The mean nearest-neighbour distance, lattice parameter c, band gap and density of 6 crystals of space group R-3m that contain selenium are listed in the table below. All values were calculated at the MS2 level with GPAW.

```json
[
  {"crystal": "Ge2TeSe", "mean nearest-neighbour distance (Å)": 2.835, "c (Å)": 19.7946, "band gap (eV)": 0.186, "density (g/cm³)": 6.2},
  {"crystal": "Pb2SeS", "mean nearest-neighbour distance (Å)": 2.998, "c (Å)": 20.8873, "band gap (eV)": 0.346, "density (g/cm³)": 8.0},
  {"crystal": "NaLaSe2", "mean nearest-neighbour distance (Å)": 3.026, "c (Å)": 20.6332, "band gap (eV)": 2.375, "density (g/cm³)": 4.7},
  {"crystal": "KLaSe2", "mean nearest-neighbour distance (Å)": 3.105, "c (Å)": 22.7853, "band gap (eV)": 2.534, "density (g/cm³)": 4.3},
  {"crystal": "Pb2TeSe", "mean nearest-neighbour distance (Å)": 3.108, "c (Å)": 21.7299, "band gap (eV)": 0.480, "density (g/cm³)": 8.3},
  {"crystal": "RbLaSe2", "mean nearest-neighbour distance (Å)": 3.146, "c (Å)": 23.8248, "band gap (eV)": 2.544, "density (g/cm³)": 4.7}
]
```

In most cases, the mean nearest-neighbour distance is larger where the lattice parameter c is larger. This tendency does not hold for Pb2SeS and NaLaSe2. Although Pb2SeS has the larger lattice parameter c of the two (20.8873 Å against 20.6332 Å), its mean nearest-neighbour distance, 2.998 Å, is smaller than that of NaLaSe2, 3.026 Å. In the series NaLaSe2 3.026 Å, KLaSe2 3.105 Å, RbLaSe2 3.146 Å, only one element changes, moving down a group of the periodic table, and the mean nearest-neighbour distance increases at each step. The smallest mean nearest-neighbour distance is obtained for Ge2TeSe, with 2.835 Å, and the largest for RbLaSe2, with 3.146 Å.